Densities of states near the Fermi level of crystals of space group Imm2 that contain ruthenium

Using r2SCAN in VASP, we calculated the densities of states near the Fermi level of 14 crystals of space group Imm2 that contain ruthenium, and the results are listed below. The geometries come from an earlier relaxation with PBE. For mean atomic mass, the formula is all that is needed, so this column is not a calculated property.

```
crystal,DOS within 0.2 eV of the Fermi level (states/eV per atom),mean atomic mass (u)
CoNiRu,1.215,73
CoRhRu,1.188,88
CoIrRu,1.041,117
CoCuRu,0.886,75
Sr2RuS2O2,0.427,53
CoPtRuSi6,0.362,58
CoNiRuSi6,0.326,43
CoIrRuSi6,0.315,58
SrCaRu2O6,0.299,43
BaRu2PbO6,0.284,64
SrRu2PbO6,0.276,59
BaSrRu2O6,0.270,52
TiCoRuSi6,0.207,42
CoPdRuSi6,0.194,48
```

On the whole, density of states near the Fermi level and mean atomic mass go together here: where the density of states near the Fermi level is higher, the mean atomic mass is usually higher too. Exceptions exist. For Sr2RuS2O2, the density of states near the Fermi level is 0.427 states/eV per atom and the mean atomic mass 53 u, for BaRu2PbO6 they are 0.284 states/eV per atom and 64 u, so the density of states near the Fermi level of Sr2RuS2O2 is higher while its mean atomic mass is lower. At the top end of the density of states near the Fermi level range sits CoNiRu with 1.215 states/eV per atom, and at the bottom end sits CoPdRuSi6 with 0.194 states/eV per atom. Splitting the table, the 5 entries that contain silicon come out at a mean density of states near the Fermi level of 0.281 states/eV per atom, compared with 0.654 states/eV per atom for the remainder.